Band gaps, computed for crystals that contain tellurium

This table contains 8 crystals that contain tellurium with their band gaps, calculated with PBE+D4 in the unnamed plane-wave code. Unlike the other columns, mean atomic mass does not come from the calculations but from the formula.

| crystal | structure | band gap (eV) | mean atomic mass (u) |
|---|---|---|---|
| Li2Te | antifluorite | 2.45 | 47.16 |
| LiInTe2 | chalcopyrite | 1.52 | 94.24 |
| ZnTe | zinc blende | 1.29 | 96.49 |
| MoTe2 | P6_3/mmc | 0.69 | 117.05 |
| Sb2Te3 | tetradymite | 0.09 | 125.26 |
| SnTe | rock salt | 0.09 | 123.16 |
| Ge2Sb2Te5 | P-3m1 | 0.01 | 114.09 |
| BiTe | rock salt | 0.00 | 168.29 |

- Of all entries, Li2Te has the largest band gap, at 2.45 eV, and BiTe the smallest, at 0.00 eV.
- Crystals with a larger band gap tend to have a lower mean atomic mass.
- The tendency does not hold for Sb2Te3 compared with Ge2Sb2Te5. Although Sb2Te3 has the larger band gap (0.09 eV, against 0.01 eV for Ge2Sb2Te5), its mean atomic mass of 125.26 u is higher than the 114.09 u of Ge2Sb2Te5.

With PBE+D4, calculated band gaps tend to be smaller than those measured.